### Summary of minimum direct gap and surface energy in films that contain aluminium

Using GPAW with PBE, we computed minimum direct gap and surface energy for 9 films that contain aluminium. The values follow.

<table>
<tr><th>crystal</th><th>crystal structure</th><th>film</th><th>minimum direct gap (eV)</th><th>surface energy (J/m²)</th></tr>
<tr><td>AlAgSe2(110)</td><td>I-42d</td><td>4.3 Å</td><td>2.938</td><td>0.261</td></tr>
<tr><td>Al2PN(11-20)</td><td>R3m</td><td>3.5 Å</td><td>2.831</td><td>0.400</td></tr>
<tr><td>AlGa2SbAs2(010)</td><td>Cm</td><td>4.2 Å</td><td>1.563</td><td>0.439</td></tr>
<tr><td>Al2GaAs3(100)</td><td>Imm2</td><td>4.1 Å</td><td>1.923</td><td>0.530</td></tr>
<tr><td>Al2AsP(11-20)</td><td>P3m1</td><td>4.0 Å</td><td>2.257</td><td>0.604</td></tr>
<tr><td>AlAs(10-10)</td><td>wurtzite</td><td>14.0 Å</td><td>1.605</td><td>0.622</td></tr>
<tr><td>Al3As2P(11-20)</td><td>P3m1</td><td>9.9 Å</td><td>1.075</td><td>0.753</td></tr>
<tr><td>Al2B3As5(100)</td><td>C2</td><td>8.2 Å</td><td>0.794</td><td>1.260</td></tr>
<tr><td>InAlN2(110)</td><td>I-42d</td><td>8.4 Å</td><td>0.929</td><td>1.722</td></tr>
</table>

The highest surface energy belongs to InAlN2(110) (1.722 J/m²), the lowest to AlAgSe2(110) (0.261 J/m²). Crystals whose minimum direct gap is larger tend to have a lower surface energy. An exception: Al2AsP(11-20) has the larger minimum direct gap (2.257 eV against 1.563 eV for AlGa2SbAs2(010)) but a higher surface energy (0.604 J/m² against 0.439 J/m²).